For 9 crystals of space group Imma that contain fluorine, we calculated the lattice parameter b, lattice parameter a, band gap on the k-point mesh and formation energy with PBE+U in VASP, and the results are collected below. Zero stands for any gap under 0.1 eV.

| crystal | b (Å) | a (Å) | gap on the k-point mesh (eV) | formation energy (eV/atom) |
|---|---|---|---|---|
| RbCoPdF5 | 7.69 | 6.53 | 0.38 | -2.11 |
| CsNiBF6 | 7.06 | 6.86 | 5.45 | -2.60 |
| NaCaNi2F7 | 7.45 | 7.24 | 5.36 | -2.99 |
| CsMgMnF6 | 7.75 | 7.25 | 1.94 | -3.27 |
| Na2MnAlF7 | 10.48 | 7.32 | 3.89 | -3.34 |
| Li2ZnCoF7 | 10.27 | 7.46 | 1.60 | -2.61 |
| NaMnHg2F7 | 7.79 | 7.70 | 1.07 | -2.22 |
| CsCdNiF6 | 7.74 | 7.71 | 1.96 | -2.42 |
| MgTl2FeF7 | 10.80 | 7.74 | 2.80 | -2.77 |

Crystals with a larger lattice parameter b mostly show a larger lattice parameter a as well, with some exceptions. This does not hold for Na2MnAlF7 and CsCdNiF6. The lattice parameter b of Na2MnAlF7 is larger (10.48 Å against 7.74 Å), but its lattice parameter a of 7.32 Å is smaller than the 7.71 Å of CsCdNiF6. MgTl2FeF7 has the largest lattice parameter b in the table, at 10.80 Å, while CsNiBF6 has the smallest lattice parameter b, at 7.06 Å. Of the crystals in the table, 3 contain nickel. Their mean lattice parameter b is 7.42 Å, while that of the others is 9.13 Å.